The table lists the mean nearest-neighbour distance and formation energy of 9 crystals of two elements, all calculated with revTPSS in VASP 6.6.1.

```
crystal             mean nearest-neighbour distance (Å)  formation energy (eV/atom)
InCu7 (Fm-3m)                                     2.607                      0.0389
SiGe (P3m1)                                       2.398                      0.0262
RuB4 (Pnnm)                                       1.810                     −0.0164
NbMo2 (I4/mmm)                                    2.744                     −0.1009
LaIr5 (P6/mmm)                                    2.711                     −0.1927
LiPd (WC type)                                    2.617                     −0.3344
CdSe (NiAs type)                                  2.851                     −0.4703
CaSn3 (Cu3Au type)                                3.316                     −0.5273
TiRh (CsCl type)                                  2.664                     −0.7068
```

Where the formation energy was higher, the mean nearest-neighbour distance was usually smaller. One counterexample was InCu7, whose formation energy of 0.0389 eV/atom was higher than that of RuB4, at −0.0164 eV/atom. Its mean nearest-neighbour distance, 2.607 Å, was nevertheless larger than the 1.810 Å found for RuB4.